For 13 films that contain platinum, density of states near the Fermi level and work function were computed using WC in SIESTA 5.4.2, and the results are collected below. All calculations start from structures relaxed with PBEsol.

```json
[
  {"crystal": "Mn2Ni3Pt3(111)", "crystal structure": "–", "film": "8 Å, Pt at the surface", "DOS within 0.2 eV of the Fermi level (states/eV per atom)": 2.2, "work function (eV)": 5.5},
  {"crystal": "Pd2Pt3(001)", "crystal structure": "C2/m", "film": "4.4 Å", "DOS within 0.2 eV of the Fermi level (states/eV per atom)": 2.0, "work function (eV)": 5.0},
  {"crystal": "NiPt(110)", "crystal structure": "P4/mmm", "film": "3.8 Å", "DOS within 0.2 eV of the Fermi level (states/eV per atom)": 1.6, "work function (eV)": 5.4},
  {"crystal": "Fe3Pt(111)", "crystal structure": "Cu3Au type", "film": "10.6 Å", "DOS within 0.2 eV of the Fermi level (states/eV per atom)": 1.2, "work function (eV)": 4.8},
  {"crystal": "FePt(110)", "crystal structure": "P4/mmm", "film": "7.6 Å", "DOS within 0.2 eV of the Fermi level (states/eV per atom)": 1.1, "work function (eV)": 4.9},
  {"crystal": "Fe2PdPt(110)", "crystal structure": "Pmmm", "film": "6.5 Å", "DOS within 0.2 eV of the Fermi level (states/eV per atom)": 0.8, "work function (eV)": 4.9},
  {"crystal": "AgAuPt2(010)", "crystal structure": "C2/m", "film": "7.0 Å", "DOS within 0.2 eV of the Fermi level (states/eV per atom)": 0.7, "work function (eV)": 4.7},
  {"crystal": "TiAl3NiPt(010)", "crystal structure": "Amm2", "film": "5.8 Å", "DOS within 0.2 eV of the Fermi level (states/eV per atom)": 0.6, "work function (eV)": 4.3},
  {"crystal": "Al3InPt2(311)", "crystal structure": "–", "film": "7 Å, In at the surface", "DOS within 0.2 eV of the Fermi level (states/eV per atom)": 0.5, "work function (eV)": 4.2},
  {"crystal": "Al9Pt2(001)", "crystal structure": "P2_1/c", "film": "4.4 Å", "DOS within 0.2 eV of the Fermi level (states/eV per atom)": 0.5, "work function (eV)": 4.2},
  {"crystal": "Al4Ni3Pt(110)", "crystal structure": "P4/mmm", "film": "10.2 Å", "DOS within 0.2 eV of the Fermi level (states/eV per atom)": 0.5, "work function (eV)": 4.7},
  {"crystal": "ZrPtSi2(100)", "crystal structure": "Pmn2_1", "film": "4.1 Å", "DOS within 0.2 eV of the Fermi level (states/eV per atom)": 0.5, "work function (eV)": 4.3},
  {"crystal": "Al3NiPt2(311)", "crystal structure": "–", "film": "7 Å, Ni at the surface", "DOS within 0.2 eV of the Fermi level (states/eV per atom)": 0.4, "work function (eV)": 4.0}
]
```

Of all entries, Mn2Ni3Pt3(111) has the largest work function (5.5 eV) and Al3NiPt2(311) the smallest (4.0 eV). Sorting by work function puts the crystals roughly, but not strictly, in order of rising density of states near the Fermi level. Not every pair fits. Al4Ni3Pt(110) has 4.7 eV for the work function and TiAl3NiPt(010) has 4.3 eV, but the density of states near the Fermi level of Al4Ni3Pt(110) (0.5 states/eV per atom) is lower than that of TiAl3NiPt(010) (0.6 states/eV per atom). Splitting the table, the 5 crystals that contain aluminium give a mean work function of 4.3 eV, and the remaining ones 4.9 eV.